# Calculated distance to the site's neighbours and change in volume per atom for point defects in crystals that contain hafnium

The distance to the site's neighbours and change in volume per atom below were calculated for 10 point defects in crystals that contain hafnium with SevenNet-l3i5+D3(BJ), using SevenNet.

```
crystal     crystal structure                      defect  mean distance to neighbours (Å)  change in volume (%)
HfS2                CdI2 type                    12.5% Ge                            2.773                −3.561
SrHfO3                 I4/mcm  Ni-doped, cell of 40 atoms                            1.991                −1.774
Ba2ZrHfO6              P4/mmm                       25% K                            3.010                −0.270
ZrHf3Se5S3               P3m1  Sc-doped, cell of 36 atoms                            2.624                −0.226
ZrHf2S6                 P-3m1   P-doped, cell of 36 atoms                            2.542                −0.206
ZrHfGe2O8               I-4m2  Al-doped, cell of 36 atoms                            1.761                −0.102
HfSnS4                  P-3m1  As-doped, cell of 24 atoms                            2.669                 0.017
Ba2SrHf3O9               Cmmm   F-doped, cell of 30 atoms                            2.250                 0.692
Hf2TeSeS2                  Pm   Y-doped, cell of 24 atoms                            2.842                 1.918
HfTi3O8                    Cm  Bi-doped, cell of 36 atoms                            2.214                 3.904
```

The change in volume per atom says little about the distance to the site's neighbours in this set of crystals.